### Poisson's ratio, lattice parameter a, elastic constant C44 and Drude plasma energy across crystals of the Cu3Au type that contain cobalt

This covers 6 crystals of the Cu3Au type that contain cobalt. For each one the table gives Poisson's ratio, lattice parameter a, elastic constant C44 and Drude plasma energy, calculated with PBEsol in VASP 6.6.1.

```
crystal  Poisson's ratio  a (Å)  C44 (GPa)  Drude plasma energy (eV)
TaCo3              0.269   3.59        189                     4.431
Co3Rh              0.291   3.57        160                     6.713
Co3Pd              0.288   3.59        149                     6.675
Co3Au              0.285   3.64        138                     6.712
CoPd3              0.329   3.80        113                     6.398
Al3Co              0.285   3.76         70                     5.491
```

Co3Rh has the smallest lattice parameter a here, 3.57 Å. At the other end is CoPd3, with 3.80 Å. Crystals with a higher elastic constant C44 mostly have a smaller lattice parameter a. It's a tendency, not a rule. Compare TaCo3 with Co3Rh. TaCo3 has a higher elastic constant C44 (189 GPa against 160 GPa). Its lattice parameter a, though, is larger: 3.59 Å against 3.57 Å.